Below are 9 crystals of space group R-3m with their effective electron mass and band gap, each calculated with SCAN using VASP. Geometries were relaxed with PBEsol in a preceding step.

\begin{tabular}{lrr}
\hline
crystal & electron mass (mₑ) & band gap (eV) \\
\hline
MnO & 0.331 & 1.74 \\
ScAlN2 & 0.381 & 0.88 \\
Sc3Al2N5 & 0.359 & 0.86 \\
ScGaN2 & 0.388 & 1.23 \\
Mg3Zn2O5 & 0.350 & 3.03 \\
YScN2 & 0.211 & 0.37 \\
Ca3Ta4SnO14 & 0.730 & 1.44 \\
ScInN2 & 0.456 & 1.44 \\
K4BeSb2 & 0.272 & 1.47 \\
\hline
\end{tabular}

No clear trend links band gap and effective electron mass across these crystals. The largest effective electron mass belongs to Ca3Ta4SnO14, the smallest to YScN2. Series with one element replaced down its group: ScAlN2 0.381 mₑ, ScGaN2 0.388 mₑ, ScInN2 0.456 mₑ. Each step raises the effective electron mass.